## Calculated electron affinity, ionisation energy and surface energy of films with (110) faces

The following table gathers 7 films with (110) faces, together with their electron affinity, ionisation energy and surface energy as calculated at the PBEsol level in VASP.

| crystal | crystal structure | film | electron affinity (eV) | ionisation energy (eV) | surface energy (J/m²) |
|---|---|---|---|---|---|
| InCuSe2(110) | I-42d | 4.1 Å | 4.02 | 5.35 | 0.36 |
| ZnSe(110) | zinc blende | 13.9 Å | 4.00 | 5.65 | 0.41 |
| YSc2N3(110) | I4/mmm | 6.9 Å | 3.17 | 3.21 | 1.12 |
| CdO(110) | zinc blende | 9.0 Å | 5.25 | 5.76 | 0.82 |
| PbSe(110) | rock salt | 4.4 Å | 3.29 | 4.82 | 0.28 |
| GaAgO2(110) | I-42d | 7.2 Å | 5.41 | 6.13 | 1.00 |
| LiInSn(110) | half-Heusler | 4.7 Å | 3.45 | 3.74 | 0.49 |

On the whole, the electron affinity rises along with the ionisation energy: where the ionisation energy is higher, the electron affinity is usually larger too. Contrary to this tendency, ZnSe(110) has a higher ionisation energy than InCuSe2(110) (5.65 eV against 5.35 eV), while its electron affinity is smaller (4.00 eV against 4.02 eV).